Calculated density, isotopically pure lattice thermal conductivity at 300 K and band gap of crystals of space group Pmc2_1

For each of 10 crystals of space group Pmc2_1, density, isotopically pure lattice thermal conductivity at 300 K and band gap are given. These were obtained with r2SCAN, run in the unnamed plane-wave code.

| crystal | density (g/cm³) | lattice thermal conductivity at 300 K, single isotopes (W/(m K)) | band gap (eV) |
|---|---|---|---|
| HgCdTe2 | 6.66 | 1 | 0.3 |
| ZrTiO4 | 3.03 | 3 | 3.2 |
| MgCdTe2 | 4.71 | 5 | 2.1 |
| MgZnTe2 | 4.59 | 10 | 2.2 |
| MgZnSe2 | 4.19 | 13 | 2.5 |
| MgZnS2 | 3.02 | 15 | 3.3 |
| ZnBeTe2 | 5.37 | 18 | 2.0 |
| ZnBeS2 | 3.41 | 24 | 3.7 |
| MgZnO2 | 4.28 | 36 | 2.7 |
| GaInN2 | 6.61 | 75 | 0.8 |

Where the band gap is larger, the density is usually lower. Against this trend, the density of ZnBeS2 (3.41 g/cm³) is higher than that of ZrTiO4 (3.03 g/cm³), even though the band gap of ZnBeS2 (3.7 eV) is larger than that of ZrTiO4 (3.2 eV). At 3.7 eV, the band gap of ZnBeS2 is the largest in the table. The smallest is that of HgCdTe2, at 0.3 eV.